Calculated elastic constant C12, entropy at 298 K and Debye temperature of crystals of three elements

In what follows, 9 crystals of three elements are compared by their elastic constant C12, entropy at 298 K and Debye temperature, all calculated with PBEsol in VASP.

| crystal | structure | C12 (GPa) | entropy at 298 K (J/(K·mol of atoms)) | elastic Debye temperature (K) |
|---|---|---|---|---|
| Al4SbP3 | R3m | 48.8 | 26 | 416.22 |
| SnPb2Se3 | P-3m1 | 26.5 | 49 | 219.22 |
| CdGeAs2 | I-42d | 47.6 | 38 | 258.44 |
| Y3ScB8 | P6/mmm | 47.4 | 14 | 849.76 |
| CaMoO4 | I4_1/a | 65.4 | 21 | 413.44 |
| ZrHfB2 | P4/mmm | 177.0 | 22 | 437.49 |
| CaWO4 | I4_1/a | 70.7 | 22 | 307.16 |
| AlIn2P3 | I-4m2 | 33.8 | 29 | 342.66 |
| MgZnO2 | I4_1/amd | 119.4 | 19 | 659.06 |

Crystals with a higher entropy at 298 K mostly have a lower Debye temperature. An exception appears with Al4SbP3 and CaWO4. Although Al4SbP3 has the higher entropy at 298 K (26 J/(K·mol of atoms) against 22 J/(K·mol of atoms)), its Debye temperature of 416.22 K is higher than the 307.16 K of CaWO4. Between SnPb2Se3 and Y3ScB8 lies the full spread in Debye temperature, from 219.22 K to 849.76 K.